Debye temperature, elastic constant C11 and elastic constant C13 of crystals that contain indium

The table below lists the Debye temperature, elastic constant C11 and elastic constant C13 of 10 crystals that contain indium, as calculated with MACE-MPA-0 in MACE.

| crystal | structure | elastic Debye temperature (K) | C11 (GPa) | C13 (GPa) |
|---|---|---|---|---|
| InAgBi2 | P-6m2 | 110 | 49 | 38 |
| Cs2InAuI6 | P4/mmm | 116 | 39 | 12 |
| In3SbN2 | I-4m2 | 150 | 87 | 62 |
| InAuPd2Sn | P3m1 | 183 | 118 | 57 |
| In2CdGeO6 | P-6m2 | 295 | 188 | 45 |
| Al4In3As3P4 | R3m | 328 | 128 | 44 |
| AlInP2 | R3m | 373 | 143 | 49 |
| Mg2GaIn3O8 | R-3m | 463 | 217 | 81 |
| AlInCO | P6_3mc | 495 | 271 | 94 |
| Al2InCuO4 | P-6m2 | 553 | 271 | 43 |

Crystals with a higher elastic constant C11 mostly have a higher Debye temperature as well. InAgBi2 and Cs2InAuI6 run against this tendency. Although InAgBi2 has the higher elastic constant C11 (49 GPa, compared with 39 GPa for Cs2InAuI6), its Debye temperature of 110 K is lower than the 116 K of Cs2InAuI6. The 4 crystals that contain oxygen have a mean Debye temperature of 452 K, the others one of 210 K. Al2InCuO4 is found to have the highest Debye temperature in the table (553 K), while InAgBi2 has the lowest (110 K).